# Fermi velocity and formation energy of crystals of two elements: calculated values

We calculated the Fermi velocity and formation energy of 13 crystals of two elements with r2SCAN+D3(BJ), running GPAW 26.7.0, and the values are set out in the table below.

\begin{tabular}{lrrr}
\hline
crystal & structure & mean Fermi velocity (×10⁵ m/s) & formation energy (eV/atom) \\
\hline
MoN & C2/m & 4.60 & -0.29 \\
CuCl2 & P4/mmm & 4.79 & -0.44 \\
TiTe2 & CdI2 type & 4.05 & -0.83 \\
GaTe & NiAs type & 10.26 & -0.24 \\
BiS2 & CdI2 type & 4.95 & -0.17 \\
GeC & NiAs type & 6.83 & 1.33 \\
AsS & zinc blende & 7.31 & 0.56 \\
BiI & rock salt & 10.83 & 0.15 \\
CuS & wurtzite & 4.51 & -0.29 \\
CdSe & rock salt & 3.14 & -0.66 \\
NbS2 & R3m & 2.18 & -1.29 \\
AlSb & rock salt & 8.85 & 0.03 \\
CuS & zinc blende & 5.12 & -0.31 \\
\hline
\end{tabular}

Crystals with a higher Fermi velocity tended to have a higher formation energy as well. An exception was found in GaTe and GeC. Although the Fermi velocity was higher for GaTe (10.26 ×10⁵ m/s) than for GeC (6.83 ×10⁵ m/s), the formation energy of GaTe was lower: -0.24 eV/atom against 1.33 eV/atom. The values of the formation energy spanned the range between NbS2, with -1.29 eV/atom, and GeC, with 1.33 eV/atom.